Young's modulus, Debye temperature and bulk modulus of crystals of space group Pa-3

Below are 6 crystals of space group Pa-3 with their Young's modulus, Debye temperature and bulk modulus. We computed them with PBEsol, using GPAW 26.7.0.

```
crystal  Young's modulus (GPa)  elastic Debye temperature (K)  bulk modulus (GPa)
SnO2                       276                            562              214.91
GaAs                       105                            325               68.72
AlP                        125                            546               86.74
AlAs                       106                            388               72.17
InAs                        70                            237               56.53
HfO2                       277                            475              256.42
```

The Debye temperature is highest for SnO2, with 562 K, and lowest for InAs, with 237 K. A higher Debye temperature tends to go with a higher Young's modulus.

SnO2 and HfO2 break the trend. With 562 K, the Debye temperature of SnO2 is higher than the 475 K of HfO2. The Young's modulus of SnO2 is lower, though: 276 GPa against 277 GPa. Replacing one element by the next in its group lowers the Debye temperature each time (AlAs 388 K, GaAs 325 K, InAs 237 K). The 3 crystals that contain arsenic have a mean Debye temperature of 317 K. For the others, the mean is 528 K.